### Crystals that contain carbon, calculated density of states near the Fermi level and mean nearest-neighbour distance

For 11 crystals that contain carbon, density of states near the Fermi level and mean nearest-neighbour distance were calculated with r2SCAN, using the unnamed code.

```
crystal    structure  DOS within 0.2 eV of the Fermi level (states/eV per atom)  mean nearest-neighbour distance (Å)
TiRuWC        P6_3mc                                                      0.621                                2.253
W2SiC         P4/mmm                                                      0.547                                2.345
Ta2AlC      P6_3/mmc                                                      0.306                                2.344
TaWMoC3         P3m1                                                      0.419                                2.184
Th3B2C3         P2/m                                                      0.312                                2.065
Si7C3            R3m                                                      0.157                                1.980
Ga2CO            R3m                                                      0.108                                1.961
TiC2          P6/mmm                                                      0.262                                1.845
TaNb3C3          R3m                                                      0.280                                2.197
GeSnC3           R3m                                                      0.047                                1.914
Zr2Nb2CN3       P4mm                                                      0.337                                2.209
```

W2SiC has the largest mean nearest-neighbour distance in the table, 2.345 Å, and TiC2 the smallest, 1.845 Å. A larger mean nearest-neighbour distance is mostly found in crystals whose density of states near the Fermi level is higher. The trend fails for TaWMoC3 against Ta2AlC. Density of states near the Fermi level: 0.419 states/eV per atom and 0.306 states/eV per atom. Mean nearest-neighbour distance: 2.184 Å and 2.344 Å. So TaWMoC3 has the higher density of states near the Fermi level, yet its mean nearest-neighbour distance is smaller.